Calculated formation energies for crystals that contain lutetium

Below you'll find 11 crystals that contain lutetium with their formation energies. These are calculated values. The method was PBEsol, run in CP2K. Mean atomic mass needs no calculation here. The formula alone gives it. These results do not tell us which of the crystals can be made. Some have never been made and exist only on paper.

```
crystal,formation energy (eV/atom),mean atomic mass (u)
LuCo6Ge6 (P6/mmm),-0.34,74
LuIn3O6 (Cm),-2.01,62
LuNbO4 (I4_1/amd),-3.08,55
LuCo4P2 (P4_2/mnm),-0.81,68
LuInPd2 (Heusler),-0.87,126
LuGaO3 (P6_3/mmc),-2.76,59
LuGa2InO6 (R3),-2.17,53
LuYSc2O6 (R3),-3.55,45
Lu2SnTe (I-42d),-0.29,149
LuSc4N5 (I4/m),-2.14,42
LuSc2AlO6 (P-6m2),-3.34,39
```

Lu2SnTe has the highest formation energy in the table, at -0.29 eV/atom. LuYSc2O6 has the lowest, at -3.55 eV/atom. Crystals with a higher mean atomic mass mostly have a higher formation energy as well. It is a tendency, not a strict rule.

Compare LuNbO4 with LuSc4N5. LuNbO4 has the higher mean atomic mass of the two, 55 u against 42 u. Its formation energy is still lower, -3.08 eV/atom against -2.14 eV/atom. The 6 crystals that contain oxygen have a mean formation energy of -2.82 eV/atom. The others average -0.89 eV/atom.